**Exercise: maximum atomic spin moments across crystals that contain cobalt**

In this exercise we work with 12 crystals that contain cobalt, whose maximum atomic spin moments were computed at the r2SCAN+rVV10 level in VASP 6.6.1. Structural relaxation was not part of these runs: it had been done before with PBEsol. Keep in mind that the mean atomic mass follows from the formula alone.

```
crystal         structure  mean atomic mass (u)  max. spin moment of an atom (μB)
Fe3CoB4            C222_1                  33.7                             1.764
FeCoB2             Pmn2_1                  34.1                             1.757
MnFeCo3Ni3          P-4m2                  58.0                             3.437
Co6NiPd              Pmm2                  64.8                             1.893
MnFeCo2Ni2Pd2        Pmmm                  69.9                             3.672
Co3Ag          Cu3Au type                  71.2                             1.955
Co3NiSiPb            P3m1                  78.5                             1.366
ZrCo2Sn           Heusler                  82.0                             1.217
CoNi2Cu2Pt           P3m1                  83.1                             1.941
CoNi2W               Pmmm                  90.0                             1.656
Mn2FeCoNi2Pt2        P4mm                  91.5                             3.761
MnCoNiPt             P4mm                  91.9                             3.765
```

No clear connection between maximum atomic spin moment and mean atomic mass can be read from these values. Averaged over the 4 crystals that contain manganese, the maximum atomic spin moment comes to 3.659 μB, compared with 1.694 μB for the rest. Reading down the column, MnCoNiPt has the largest maximum atomic spin moment, 3.765 μB, and ZrCo2Sn the smallest, 1.217 μB.